For 12 crystals of space group P4/mmm that contain selenium, the table reports the volume per atom and formation energy as calculated with LDA in VASP 6.6.1. The mean atomic mass does not come from the calculations. It follows from the formula. LDA usually gives volumes slightly smaller than measured, and so densities slightly too high.

```json
[
  {"crystal": "SnPbSeS", "volume per atom (Å³)": 25.413, "mean atomic mass (u)": 109, "formation energy (eV/atom)": -0.5138},
  {"crystal": "LaY2BiSe4", "volume per atom (Å³)": 25.205, "mean atomic mass (u)": 105, "formation energy (eV/atom)": -1.4274},
  {"crystal": "MgCdTeSe", "volume per atom (Å³)": 23.500, "mean atomic mass (u)": 86, "formation energy (eV/atom)": -0.6646},
  {"crystal": "GeSnSeS", "volume per atom (Å³)": 22.374, "mean atomic mass (u)": 76, "formation energy (eV/atom)": -0.3129},
  {"crystal": "AlInSe2", "volume per atom (Å³)": 21.869, "mean atomic mass (u)": 75, "formation energy (eV/atom)": -0.4224},
  {"crystal": "Mg4P2Se", "volume per atom (Å³)": 20.651, "mean atomic mass (u)": 34, "formation energy (eV/atom)": -0.5422},
  {"crystal": "ZnHgSeS", "volume per atom (Å³)": 19.076, "mean atomic mass (u)": 94, "formation energy (eV/atom)": -0.2560},
  {"crystal": "GaCuSe2", "volume per atom (Å³)": 17.338, "mean atomic mass (u)": 73, "formation energy (eV/atom)": -0.2568},
  {"crystal": "SrWSeO2", "volume per atom (Å³)": 16.218, "mean atomic mass (u)": 76, "formation energy (eV/atom)": -1.9017},
  {"crystal": "In2Pt8Se", "volume per atom (Å³)": 16.077, "mean atomic mass (u)": 170, "formation energy (eV/atom)": -0.2579},
  {"crystal": "SrVSeO2", "volume per atom (Å³)": 14.811, "mean atomic mass (u)": 50, "formation energy (eV/atom)": -2.1300},
  {"crystal": "In2Ni8Se", "volume per atom (Å³)": 12.283, "mean atomic mass (u)": 71, "formation energy (eV/atom)": -0.1406}
]
```

No clear pattern connects the volumes per atom in this table with the formation energies. The formation energy ranges from -2.1300 eV/atom for SrVSeO2 to -0.1406 eV/atom for In2Ni8Se.